Minimum optical phonon frequency and phonon-limited resistivity at 300 K for a set of crystals that contain silicon

So far, 8 crystals that contain silicon have been calculated with PBEsol in the unnamed code, and their minimum optical phonon frequency and phonon-limited resistivity at 300 K are listed in the table.

| crystal | min. optical phonon at Γ (cm⁻¹) | resistivity from phonons at 300 K (μΩ cm) |
|---|---|---|
| Pd6SiGe2 (P-62m) | 63.11 | 17.48 |
| Ni6SiGe2 (P-62m) | 115.54 | 16.60 |
| Ti3WSi4 (Pmm2) | 120.44 | 22.37 |
| TiTaV2Si4 (Pmm2) | 129.49 | 18.92 |
| Ti6SiGe2 (P-62m) | 135.02 | 28.60 |
| TaNi2Si2 (I4/mmm) | 136.27 | 26.20 |
| Ti3MoSi2 (P-3m1) | 145.57 | 62.61 |
| NbNi2Si2 (I4/mmm) | 161.60 | 28.01 |

As a rule, a higher minimum optical phonon frequency goes along with a higher phonon-limited resistivity at 300 K in this table. For Ni6SiGe2 and Pd6SiGe2, things go the other way: Ni6SiGe2 leads in minimum optical phonon frequency with 115.54 cm⁻¹ against 63.11 cm⁻¹, but its phonon-limited resistivity at 300 K is lower, at 16.60 μΩ cm compared with 17.48 μΩ cm.

On average, the minimum optical phonon frequency comes to 104.56 cm⁻¹ for the 3 crystals that contain germanium, against 138.67 cm⁻¹ for the rest. The highest minimum optical phonon frequency in the table belongs to NbNi2Si2, at 161.60 cm⁻¹, and the lowest to Pd6SiGe2, at 63.11 cm⁻¹.